### Computed values: work function and density of states near the Fermi level of films that contain ruthenium

In this example, VASP 6.6.1 and PBEsol were used to calculate the work function and density of states near the Fermi level for 7 films that contain ruthenium, and the results are collected in the table below. One detail to keep in mind is that the crystal structures were relaxed with LDA before these calculations were made.

\begin{tabular}{lrrrr}
\hline
crystal & crystal structure & film & work function (eV) & DOS within 0.2 eV of the Fermi level (states/eV per atom) \\
\hline
RhRu2(001) & C2/c & 8.5 Å & 5.213 & 1.215 \\
Al2Ru(110) & antifluorite & 8.2 Å & 4.440 & 0.577 \\
ScRuGe(10-10) & P-62m & 11.9 Å & 3.991 & 0.581 \\
ZrAlRu2(110) & – & 8 Å, Zr at the surface & 4.422 & 0.746 \\
TiAlRu2(110) & – & 8 Å, Ti at the surface & 4.869 & 0.804 \\
AlGaRu2(110) & – & 8 Å, Ga at the surface & 4.726 & 0.929 \\
AlRu(110) & – & 8 Å, Al at the surface & 4.758 & 0.869 \\
\hline
\end{tabular}

- One trend stands out: when the density of states near the Fermi level is higher, the work function is in most cases larger too.
- Looking closely, AlGaRu2(110) and TiAlRu2(110) do not fit the pattern. The density of states near the Fermi level is 0.929 states/eV per atom for AlGaRu2(110) and 0.804 states/eV per atom for TiAlRu2(110), while the work function is 4.726 eV for AlGaRu2(110) and 4.869 eV for TiAlRu2(110), so the work function of AlGaRu2(110) is smaller.
- A quick scan shows that the density of states near the Fermi level ranges from 0.577 states/eV per atom for Al2Ru(110) up to 1.215 states/eV per atom for RhRu2(001).